For 12 films that contain nickel, the surface energy and mean nearest-neighbour distance were calculated with MACE-MPA-0, using MACE, and are listed below.

```
crystal            crystal structure    film  surface energy (J/m²)  mean nearest-neighbour distance (Å)
NiPdGe(010)                     Amm2  16.6 Å                   1.43                                 2.40
NiPdSi2(001)                  P2_1/m  11.7 Å                   1.56                                 2.32
Al2Ni(100)                      C2/m  12.8 Å                   1.05                                 2.51
Ni4SiGe(100)                  Pmn2_1   5.6 Å                   1.87                                 2.33
Ni2SiGe(110)                    Pmm2   6.9 Å                   0.83                                 2.36
Al4Ni5Cu(110)                 P4/mmm   8.1 Å                   1.61                                 2.44
FeCo2Ni3(110)                   P4mm   6.9 Å                   2.49                                 2.42
MnGaNi2(100)                  I4/mmm   5.7 Å                   1.76                                 2.50
NiPd(11-20)                     R-3m   4.0 Å                   1.71                                 2.51
FeNi3(111)                Cu3Au type   6.0 Å                   2.15                                 2.47
NiPtRu2(010)                      Cm   6.6 Å                   2.44                                 2.55
Zr2NiPtSn2(11-20)                R3m   4.4 Å                   1.53                                 2.60
```

The surface energy ranges from 0.83 J/m² for Ni2SiGe(110) to 2.49 J/m² for FeCo2Ni3(110). The table shows no clear relation between the mean nearest-neighbour distance and the surface energy.